For 14 crystals of space group I4/mmm that contain carbon, we calculated the Poisson's ratio, elastic constant C33 and Young's modulus with PET-OMAD-S, using UPET 0.3.1. The results are collected in the table.

```
crystal,Poisson's ratio,C33 (GPa),Young's modulus (GPa)
Pb4CCl4,0.46,54.4,12.9
Ca4CCl4,0.27,65.3,71.2
Sc2PC2,0.30,447.5,175.3
YNi2B2C,0.30,279.2,229.1
Sc2AlC2,0.19,324.9,233.7
ZrHf2C3,0.22,504.3,369.2
TaNb2C3,0.28,571.3,375.9
Ta3NbC4,0.29,631.8,383.2
Ta3W2C5,0.30,597.2,386.2
Ti2MoCN2,0.25,501.3,388.7
Ta4NbC5,0.28,636.2,390.8
Hf2TiC3,0.21,517.7,400.9
HfTa3C4,0.27,638.1,404.4
HfTa2C3,0.26,639.1,410.0
```

Crystals with a higher Young's modulus tend to have a higher elastic constant C33 as well. Not every pair fits. Take Ti2MoCN2 (Young's modulus 388.7 GPa, elastic constant C33 501.3 GPa) and TaNb2C3 (Young's modulus 375.9 GPa, elastic constant C33 571.3 GPa): Ti2MoCN2 has the higher Young's modulus, yet its elastic constant C33 is lower. Of all crystals in the table, HfTa2C3 has the highest Young's modulus (410.0 GPa), and Pb4CCl4 has the lowest Young's modulus (12.9 GPa).